Crystals of space group R3: bulk modulus, minimum direct gap, elastic constant C13 and longitudinal speed of sound

All values in the table below are results of calculations with PBEsol in the unnamed plane-wave code. They give the bulk modulus, minimum direct gap, elastic constant C13 and longitudinal speed of sound of 9 crystals of space group R3.

| crystal | bulk modulus (GPa) | minimum direct gap (eV) | C13 (GPa) | longitudinal speed of sound (km/s) |
|---|---|---|---|---|
| Zn6Se5S | 67 | 1.4 | 38.90 | 4.5 |
| TaNbAg2O6 | 172 | 1.8 | 133.30 | 5.3 |
| SrZnSn2O6 | 122 | 1.9 | 68.06 | 5.4 |
| ScIn3O6 | 171 | 2.3 | 116.75 | 6.3 |
| NaHf2BiO6 | 123 | 3.3 | 71.07 | 5.0 |
| Li7SbO6 | 93 | 3.9 | 59.02 | 7.0 |
| Li7NbO6 | 98 | 4.1 | 63.81 | 7.6 |
| Y2ScAlO6 | 169 | 4.5 | 111.06 | 7.5 |
| Mg2HfSiO6 | 162 | 4.9 | 74.25 | 7.0 |

A higher longitudinal speed of sound goes, as a rule, with a larger minimum direct gap. An exception is SrZnSn2O6 compared with NaHf2BiO6. Although SrZnSn2O6 has the higher longitudinal speed of sound, 5.4 km/s against 5.0 km/s, its minimum direct gap of 1.9 eV is smaller than the 3.3 eV of NaHf2BiO6. With respect to the longitudinal speed of sound, the extremes are Li7NbO6 at 7.6 km/s and Zn6Se5S at 4.5 km/s.